### Overview of estimated Vickers hardness and lattice parameter a in crystals of space group P31m that contain tin

Here you will find 6 crystals of space group P31m that contain tin together with their estimated Vickers hardness and lattice parameter a. Every value comes from an r2SCAN calculation run in the unnamed plane-wave code.

| crystal | estimated Vickers hardness (GPa) | a (Å) |
|---|---|---|
| SiGe6Sn5 | 5.86 | 7.3520 |
| Si2GeSn | 7.65 | 7.0450 |
| Si6Ge5Sn | 8.79 | 6.8599 |
| Si9GeSn2 | 8.53 | 6.8830 |
| Si6GeSn5 | 6.66 | 7.2365 |
| Si9Ge2Sn | 9.22 | 6.7901 |

The order by estimated Vickers hardness is the order by lattice parameter a turned upside down. Among the crystals in the table, SiGe6Sn5 has the largest lattice parameter a at 7.3520 Å, and Si9Ge2Sn has the smallest at 6.7901 Å.